### Band gaps for a set of crystals of space group Cc

In FLEUR, we ran WC calculations on 6 crystals of space group Cc. The table holds the resulting band gaps. The crystal structures were relaxed beforehand with PBEsol, a different method from the one used for these calculations. The mean atomic mass in the table is not a result of the calculations. It follows directly from the chemical formula.

```
crystal     band gap (eV)  mean atomic mass (u)
TaNb3P4               0.0                    73
TiAl2WSn2             0.0                    87
SrLa2P2Cl2            1.0                    71
GaIn2AsP2             0.5                    73
Al3AsP2               1.4                    36
In3AsP2               0.2                    80
```

Crystals with a higher mean atomic mass tend to have a smaller band gap. Not every pair fits. Take In3AsP2 (mean atomic mass 80 u, band gap 0.2 eV) and TaNb3P4 (mean atomic mass 73 u, band gap 0.0 eV): In3AsP2 has the higher mean atomic mass, yet its band gap is larger.